# Density, volume per atom and formation energy of crystals that contain arsenic

This table gives density, volume per atom and formation energy for 16 crystals that contain arsenic. They were computed in MACE 0.3.16 at the MACE-MPA-0 level. The mean atomic mass is taken from the formula rather than from the calculations.

```
crystal            density (g/cm³)  volume per atom (Å³)  mean atomic mass (u)  formation energy (eV/atom)
Pb4As (I4/mmm)               10.09                  29.8                   181                      0.0496
TaAs (wurtzite)              11.33                  18.8                   128                      0.0997
LiTlSnAs2 (P-4m2)             5.11                  31.2                    96                     −0.1698
InAs (rock salt)              6.73                  23.4                    95                     −0.0484
Ag3AsSe3 (R3c)                5.96                  25.3                    91                     −0.1064
Ga3Sb4As7 (R3m)               4.84                  29.9                    87                     −0.0672
In4AsP2N (R3m)                5.18                  24.4                    76                     −0.0374
SrNiCuAs2 (I-4m2)             6.45                  18.5                    72                     −0.5779
Mg2CdAs2 (P-4m2)              4.64                  22.2                    62                     −0.3667
MgZnAsBr (R3m)                3.55                  28.6                    61                     −0.5490
ScAs (NiAs type)              4.63                  21.5                    60                     −1.2647
CuAsS (Pnma)                  4.70                  20.1                    57                     −0.1801
GaAl3As4 (Cm)                 3.96                  23.6                    56                     −0.4542
Ca4AsPO (P4/mmm)              2.94                  22.8                    40                     −1.7306
TaAsP4O10 (Pc)                3.70                  15.1                    34                     −1.8367
B6As2PN3 (P31m)               4.12                   9.7                    24                     −0.0218
```

Of all entries, TaAs has the highest formation energy (0.0997 eV/atom) and TaAsP4O10 the lowest (−1.8367 eV/atom). Where the formation energy is higher, the density is mostly higher too. B6As2PN3 departs from this pattern relative to SrNiCuAs2. Its formation energy is higher, −0.0218 eV/atom against −0.5779 eV/atom, while its density is lower, 4.12 g/cm³ against 6.45 g/cm³. Splitting the table gives a mean formation energy of −0.9066 eV/atom for the 4 crystals that contain phosphorus and −0.3029 eV/atom for all others.